## Maximum shift of a host atom, defect formation energy and outward shift of the neighbours, oxygen vacancies

Listed here are 14 oxygen vacancies and their maximum shift of a host atom, defect formation energy and outward shift of the neighbours, each value calculated by MACE 0.3.16 with MACE-MPA-0.

| crystal | crystal structure | defect | max. shift of a host atom (Å) | defect formation energy (eV) | mean outward shift of neighbours (Å) |
|---|---|---|---|---|---|
| LaCu7O12 | Im-3 | O vacancy, cell of 39 atoms | 0.2 | 1.0 | 0.043 |
| Cu2O | Pn-3m | O vacancy, cell of 47 atoms | 0.3 | 2.3 | -0.347 |
| SnSiO4 | Cmmm | O vacancy (3-fold site), cell of 23 atoms | 0.2 | 4.3 | 0.140 |
| AlInCdO4 | R3m | O vacancy (site 2 of 4), cell of 27 atoms | 0.3 | 4.4 | 0.331 |
| La2ReO5 | P4/n | O vacancy (site 3 of 4), cell of 31 atoms | 0.2 | 4.5 | 0.189 |
| HfSnO4 | Cmmm | O vacancy (next to 2 Hf and 1 Sn), cell of 23 atoms | 0.7 | 5.0 | -0.113 |
| BaZr2PbO6 | Amm2 | O vacancy (site 4 of 4), cell of 29 atoms | 1.0 | 5.1 | 0.218 |
| Sr2TiO4 | Immm | O vacancy (site 3 of 3), −0.75% biaxial strain in the (100) plane, cell of 34 atoms | 0.2 | 5.1 | 0.117 |
| La2TiZnO6 | R-3 | O vacancy, cell of 29 atoms | 0.6 | 5.3 | -0.149 |
| AlGa3O6 | R3 | O vacancy (site 1 of 2), cell of 39 atoms | 0.3 | 5.3 | -0.069 |
| Mg2ZnO3 | Cc | O vacancy (site 3 of 3), cell of 35 atoms | 0.3 | 5.3 | -0.148 |
| ScTaSi2O8 | I-4m2 | O vacancy (site 1 of 2), cell of 35 atoms | 0.2 | 5.6 | -0.150 |
| BaSr4O5 | Immm | O vacancy (site 2 of 3), cell of 29 atoms | 0.2 | 5.7 | 0.134 |
| ScAl3O6 | Cm | O vacancy (next to 3 Al and 1 Sc), cell of 29 atoms | 0.5 | 7.7 | -0.093 |

Defect formation energy spans from 1.0 eV for the O vacancy in LaCu7O12 to 7.7 eV for the O vacancy in ScAl3O6. In this set, outward shift of the neighbours does not follow defect formation energy in any clear way.

Each defect is neutral, and its energy is for atoms exchanged with the pure elements.